Table of density of states near the Fermi level and work function for films with (110) faces that contain rhodium

The table lists density of states near the Fermi level and work function for 10 films with (110) faces that contain rhodium, calculated at the PBEsol level with VASP.

| crystal | crystal structure | film | DOS within 0.2 eV of the Fermi level (states/eV per atom) | work function (eV) |
|---|---|---|---|---|
| Cu3Rh(110) | – | 10 Å, Rh at the surface | 0.9 | 4.95 |
| Fe2CoRh(110) | P4/mmm | 4.1 Å | 0.7 | 4.87 |
| Al4CoRh2Ru(110) | P4mm | 6.2 Å | 0.7 | 4.85 |
| Rh(110) | – | 8 Å, Rh at the surface | 1.6 | 4.60 |
| TiFeRh2(110) | – | 8 Å, Ti at the surface | 1.0 | 4.57 |
| Al3Rh(110) | P4/mmm | 4.0 Å | 0.6 | 4.51 |
| Ti3Mn3Rh3Ge2Sn(110) | – | 13 Å, Sn at the surface | 0.6 | 4.35 |
| NbRh(110) | P4/mmm | 4.0 Å | 1.2 | 4.28 |
| Ti3Mn3Rh3Ge2Pb(110) | – | 13 Å, Pb at the surface | 0.6 | 4.11 |
| Hf2VRh(110) | P4/mmm | 4.5 Å | 1.2 | 3.90 |

The work function ranges from 3.90 eV for Hf2VRh(110) to 4.95 eV for Cu3Rh(110). Sorting by density of states near the Fermi level does not bring the work functions into any clear order.